Formation energy, volume per atom and band gap of crystals of space group C2/c: calculated values

For 12 crystals of space group C2/c, the formation energy, volume per atom and band gap were calculated with GPAW at the PBE level. The results are given in the table. With PBE, band gaps are generally obtained smaller than the measured values. Slightly too large volumes, and hence slightly too low densities, are usually obtained with PBE.

| crystal | formation energy (eV/atom) | volume per atom (Å³) | band gap (eV) |
|---|---|---|---|
| AlTlH4 | 0.11 | 11.97 | 1.150 |
| NaLiC2 | 0.07 | 14.98 | 3.477 |
| Si5Ge3 | 0.02 | 21.67 | 0.592 |
| ZrTaAlC3 | -0.36 | 11.44 | 0.000 |
| Pb3TeSe2 | -0.50 | 31.66 | 0.477 |
| HfTaVC3 | -0.64 | 11.03 | 0.000 |
| Ta2NbC3 | -0.65 | 11.22 | 0.000 |
| CsGaTe2 | -0.75 | 43.57 | 1.457 |
| ZrTa2C3 | -0.78 | 11.73 | 0.000 |
| YTaS4 | -1.36 | 21.82 | 0.507 |
| SiGe2SnO8 | -1.78 | 9.97 | 1.467 |
| CaMn2O4 | -2.04 | 11.77 | 1.204 |

For the crystals listed, the volume per atom does not follow the formation energy in any evident way. The highest formation energy in the table is found for AlTlH4 (0.11 eV/atom), and the lowest for CaMn2O4 (-2.04 eV/atom).